Crystals of space group P3m1: maximum zone-centre phonon frequency without LO shift and formation energy

We calculated the maximum zone-centre phonon frequency without LO shift and formation energy of 10 crystals of space group P3m1 with r2SCAN, using the unnamed code. The results are collected in the table. Unlike the other columns, the mean atomic mass followed directly from the formula.

```
crystal      mean atomic mass (u)  max. phonon at Γ, no LO shift (cm⁻¹)  formation energy (eV/atom)
GeSiC2                      31.18                                813.33                        0.00
AuBSe2                      91.43                                765.76                        0.22
Ti3Al2WC2                   50.68                                680.54                       -0.69
SnC                         65.36                                659.66                        0.69
AlAgSe2                     73.20                                361.85                       -0.65
Mg2Cd2TeSe3                 79.74                                310.57                       -1.01
Hg2SeS                     128.05                                267.86                       -0.23
Hg4Te2SeS                  146.07                                236.29                       -0.19
ZnCd5Te4Se2                107.98                                189.62                       -0.61
Ag2AuSn                    132.85                                152.85                        0.10
```

The maximum zone-centre phonon frequency without LO shift ranged from 152.85 cm⁻¹ for Ag2AuSn to 813.33 cm⁻¹ for GeSiC2. As a tendency, a higher maximum zone-centre phonon frequency without LO shift went with a lower mean atomic mass in this table.

AuBSe2 and SnC went against the tendency. The maximum zone-centre phonon frequency without LO shift was higher for AuBSe2 (765.76 cm⁻¹) than for SnC (659.66 cm⁻¹), while the mean atomic mass of AuBSe2 (91.43 u) was higher than that of SnC (65.36 u). We split the table into the 3 crystals that contain carbon and the rest. Their mean maximum zone-centre phonon frequencies without LO shift were 717.84 cm⁻¹ and 326.40 cm⁻¹.

Calculations of this kind do not show whether all of these crystals can be made, and some of them exist only on paper.